### Point defects in crystals that contain selenium compared by outward shift of the neighbours, maximum shift of a host atom and density of states near the Fermi level

The table lists the outward shift of the neighbours, maximum shift of a host atom and density of states near the Fermi level of 11 point defects in crystals that contain selenium, calculated with r2SCAN+D3(BJ) in the unnamed plane-wave code.

```
crystal,crystal structure,defect,mean outward shift of neighbours (Å),max. shift of a host atom (Å),DOS within 0.4 eV of the Fermi level (states/eV per atom)
ZrTaSn2Se8,P2/m,"Se vacancy (next to 2 Sn and 1 Ta), cell of 35 atoms",0.082,0.5,0.17
Bi3Se4,R-3m,"Bi-on-Se antisite (3-fold site), cell of 28 atoms",-0.031,0.2,0.27
Hf2TeSe2S,Pm,"S-on-Te antisite, cell of 24 atoms",-0.055,0.1,0.03
Hf5Te3Se7,P3m1,"Te vacancy (site 1 of 3), cell of 44 atoms",0.270,0.3,0.29
GeSeS,P-3m1,"Se vacancy, cell of 53 atoms",0.232,0.2,0.14
HfPtTe2Se2,P3m1,"Pt vacancy, cell of 23 atoms",-0.181,0.4,0.43
Ta2PdSe3S3,Cm,"Ta vacancy (next to 4 S and 3 Se), cell of 26 atoms",-0.102,1.5,0.19
Sb8Se3,R-3m,"Sb vacancy (site 3 of 4), cell of 43 atoms",0.063,0.3,0.22
TaSn2Se4S2,P3m1,"Se-on-S antisite (next to 3 Sn), cell of 36 atoms",0.023,0.0,0.24
Nb2Sn2SeS7,P3m1,"S vacancy (site 6 of 7), cell of 35 atoms",0.375,0.4,0.30
Pt5Te2Se8,P3m1,"Pt-on-Te antisite (site 1 of 2), cell of 45 atoms",-0.149,0.3,0.24
```

The density of states near the Fermi level ranges from 0.03 states/eV per atom for the S-on-Te antisite in Hf2TeSe2S to 0.43 states/eV per atom for the Pt vacancy in HfPtTe2Se2. Across these entries, maximum shift of a host atom and density of states near the Fermi level vary without a clear connection. The density of states near the Fermi level averages 0.18 states/eV per atom over the 5 crystals that contain sulfur and 0.27 states/eV per atom over all others.